The minimum direct gap and volume per atom of crystals of space group Cm

For 13 crystals of space group Cm, the minimum direct gap and volume per atom were calculated with vdW-DF-cx using SIESTA 5.4.2, and the results are collected in the following table. Of the quantities in the table, the mean atomic mass is the one that follows from the formula rather than from a calculation.

| crystal | minimum direct gap (eV) | volume per atom (Å³) | mean atomic mass (u) |
|---|---|---|---|
| Hf3TeSe4S | 1.079 | 25.321 | 112.33 |
| WSeS | 1.389 | 19.146 | 98.29 |
| GeSnSe2 | 0.209 | 25.413 | 87.32 |
| GaAlSb2 | 0.372 | 29.721 | 85.06 |
| AlIn3P4 | 1.059 | 24.730 | 61.92 |
| Lu2NbAlO7 | 4.042 | 14.149 | 52.89 |
| Na2HfSnO4 | 0.520 | 15.723 | 50.90 |
| AlGaIn2O6 | 1.778 | 11.792 | 42.23 |
| Sc2HfGeO7 | 4.489 | 13.493 | 41.18 |
| GaAlP2 | 1.654 | 20.917 | 39.66 |
| GaAlN2 | 2.926 | 11.125 | 31.18 |
| MgZnO2 | 2.020 | 12.049 | 30.42 |
| ScB2N3 | 0.579 | 8.512 | 18.10 |

- On the whole, the mean atomic mass follows the volume per atom, with crystals of larger volume per atom mostly showing a higher mean atomic mass.
- A counterexample is provided by GaAlP2, whose volume per atom of 20.917 Å³ is larger than the 14.149 Å³ of Lu2NbAlO7, while its mean atomic mass of 39.66 u is lower than that of Lu2NbAlO7, which is 52.89 u.
- Likewise, GaAlSb2 does not follow the tendency when set beside Hf3TeSe4S. Its volume per atom of 29.721 Å³ is larger than the 25.321 Å³ of Hf3TeSe4S, while its mean atomic mass, at 85.06 u, is lower than the 112.33 u of Hf3TeSe4S.
- For the 5 crystals that contain oxygen, the volume per atom averages 13.441 Å³. The remaining entries average 20.611 Å³.